Single layers and their maximum atomic spin moment and electron affinity

The maximum atomic spin moment and electron affinity were calculated for 6 single layers. The method is PBEsol. The program is Quantum ESPRESSO 7.5.

| crystal | max. spin moment of an atom (μB) | electron affinity (eV) |
|---|---|---|
| MnCdBr4 | 4.390 | 4.38 |
| MnPO3 | 4.201 | 5.28 |
| CrBr2Cl | 2.671 | 4.64 |
| CrPS4 | 2.563 | 5.00 |
| NiI2O8 | 1.435 | 7.15 |
| MgNiBr3Cl | 1.394 | 5.35 |

The electron affinity is largest for NiI2O8 (7.15 eV) and smallest for MnCdBr4 (4.38 eV). Crystals with a larger maximum atomic spin moment mostly have a smaller electron affinity. MnPO3 is an exception. Its maximum atomic spin moment is larger than that of CrBr2Cl (4.201 μB against 2.671 μB). But its electron affinity is larger: 5.28 eV against 4.64 eV. Among the crystals, 3 contain bromine. On average, their electron affinity is 4.79 eV. The remaining crystals average 5.81 eV.